Point defects in crystals that contain oxygen compared by change in volume per atom and density of states near the Fermi level

This brief covers 8 point defects in crystals that contain oxygen. For each, it gives change in volume per atom and density of states near the Fermi level. The values come from PBEsol calculations run in GPAW.

```json
[
  {"crystal": "K2ZrWO6", "crystal structure": "P4/mmm", "defect": "Sb-doped, cell of 40 atoms", "change in volume (%)": -1.89, "DOS within 0.4 eV of the Fermi level (states/eV per atom)": 0.03},
  {"crystal": "BaSrNb2O6", "crystal structure": "P4/mmm", "defect": "16.7% N", "change in volume (%)": 0.15, "DOS within 0.4 eV of the Fermi level (states/eV per atom)": 0.19},
  {"crystal": "Ba2TaFeO6", "crystal structure": "P4/mmm", "defect": "16.7% N", "change in volume (%)": -3.02, "DOS within 0.4 eV of the Fermi level (states/eV per atom)": 0.19},
  {"crystal": "HfTiV2O8", "crystal structure": "Immm", "defect": "12.5% N", "change in volume (%)": 2.68, "DOS within 0.4 eV of the Fermi level (states/eV per atom)": 0.25},
  {"crystal": "BaFe2PbO6", "crystal structure": "P4/mmm", "defect": "16.7% F", "change in volume (%)": 3.11, "DOS within 0.4 eV of the Fermi level (states/eV per atom)": 0.31},
  {"crystal": "NbVO4", "crystal structure": "P-42_1m", "defect": "12.5% H", "change in volume (%)": 1.58, "DOS within 0.4 eV of the Fermi level (states/eV per atom)": 0.40},
  {"crystal": "VO2", "crystal structure": "P4_2/mnm", "defect": "Bi-doped, cell of 24 atoms", "change in volume (%)": 6.76, "DOS within 0.4 eV of the Fermi level (states/eV per atom)": 0.46},
  {"crystal": "Fe2TeO6", "crystal structure": "P4_2/mnm", "defect": "8.33% P", "change in volume (%)": 12.73, "DOS within 0.4 eV of the Fermi level (states/eV per atom)": 0.54}
]
```

Sorting by density of states near the Fermi level roughly sorts by change in volume per atom too. The crystals with a higher density of states near the Fermi level mostly show a larger change in volume per atom. Not every pair fits. For Ba2TaFeO6 with 16.7% N, the density of states near the Fermi level is 0.19 states/eV per atom, higher than the 0.03 states/eV per atom of Sb-doped K2ZrWO6. Its change in volume per atom of -3.02 % is smaller than the -1.89 % of Sb-doped K2ZrWO6. For change in volume per atom, Fe2TeO6 with 8.33% P leads with 12.73 %. Ba2TaFeO6 with 16.7% N comes last with -3.02 %.